## Maximum shift of a host atom, outward shift of the neighbours and maximum gap near the Fermi level calculated for point defects in crystals that contain boron

Using VASP with r2SCAN, we computed the maximum shift of a host atom, outward shift of the neighbours and maximum gap near the Fermi level of 6 point defects in crystals that contain boron, and the table reports the results.

\begin{tabular}{lrrrrr}
\hline
crystal & crystal structure & defect & max. shift of a host atom (Å) & mean outward shift of neighbours (Å) & max. gap near the Fermi level (eV) \\
\hline
B2PN & R3m & B-on-P antisite, cell of 52 atoms & 0.162 & -0.2 & 0.206 \\
BP & zinc blende & P vacancy, cell of 53 atoms & 0.155 & 0.2 & 0.720 \\
B6P & R-3m & P-on-B antisite (next to 5 B and 1 P), cell of 28 atoms & 0.367 & 0.1 & 1.676 \\
InBF4 & Pnma & F vacancy (site 2 of 3), cell of 23 atoms & 0.776 & -0.4 & 1.983 \\
BAsO4 & I-4 & As-on-B antisite, cell of 30 atoms & 0.788 & 0.3 & 3.335 \\
AlBN2 & P3m1 & B vacancy, cell of 35 atoms & 0.373 & 0.0 & 3.431 \\
\hline
\end{tabular}

Of all entries, the As-on-B antisite in BAsO4 shows the largest maximum shift of a host atom and the P vacancy in BP the smallest, at 0.788 Å and 0.155 Å respectively. In general, the maximum gap near the Fermi level is larger where the maximum shift of a host atom is larger, with some exceptions. The B-on-P antisite in B2PN runs against this trend. Its maximum shift of a host atom is larger than that of the P vacancy in BP (0.162 Å against 0.155 Å), yet its maximum gap near the Fermi level is smaller (0.206 eV against 0.720 eV). The P-on-B antisite in B6P and the B vacancy in AlBN2 have nearly the same maximum shift of a host atom, 0.367 Å and 0.373 Å, but clearly different maximum gaps near the Fermi level, 1.676 eV and 3.431 eV. Taking only the 3 crystals that contain phosphorus, the mean maximum shift of a host atom comes to 0.228 Å. Over all other entries it is 0.646 Å.